### Minimum direct gap and formation energy across crystals that contain fluorine

For 13 crystals that contain fluorine I calculated the minimum direct gap and formation energy with PBEsol, using VASP, and collected the results in the table below. Only the mean atomic mass is not a result of the calculations, since it is just the formula weight divided by the number of atoms.

```
crystal   structure  minimum direct gap (eV)  mean atomic mass (u)  formation energy (eV/atom)
SrAgTeF      P4/nmm                    1.327                 85.52                       -1.95
BiOF           Pbcm                    3.001                 81.33                       -1.88
SnPbF4         R-3m                    3.326                 66.98                       -2.28
CsSnF3          R3c                    3.443                 61.72                       -2.51
BaSnF4         R-3m                    3.854                 55.34                       -3.03
Y4N3F3           C2                    1.873                 45.46                       -2.54
KLaF4         P-6m2                    4.731                 42.33                       -3.54
ScZn2S3F      P-6m2                    1.648                 41.56                       -1.45
In2SiF6       Fm-3m                    3.645                 41.30                       -2.54
SrCa2F6      I4/mmm                    7.119                 31.31                       -3.95
Li2AgF3       P-3m1                    2.292                 29.79                       -2.27
MgF2       P4_2/mnm                    6.915                 20.77                       -3.57
Li4NF        I4_1/a                    2.365                 10.13                       -1.25
```

Looking down the columns, crystals with a higher formation energy usually show a smaller minimum direct gap. For BiOF and Y4N3F3, the formation energy is -1.88 eV/atom and -2.54 eV/atom, and the minimum direct gap is 3.001 eV and 1.873 eV. Here the crystal with the higher formation energy has the larger minimum direct gap, against the tendency. If you sort by minimum direct gap, SrCa2F6 comes out on top with 7.119 eV and SrAgTeF at the bottom with 1.327 eV.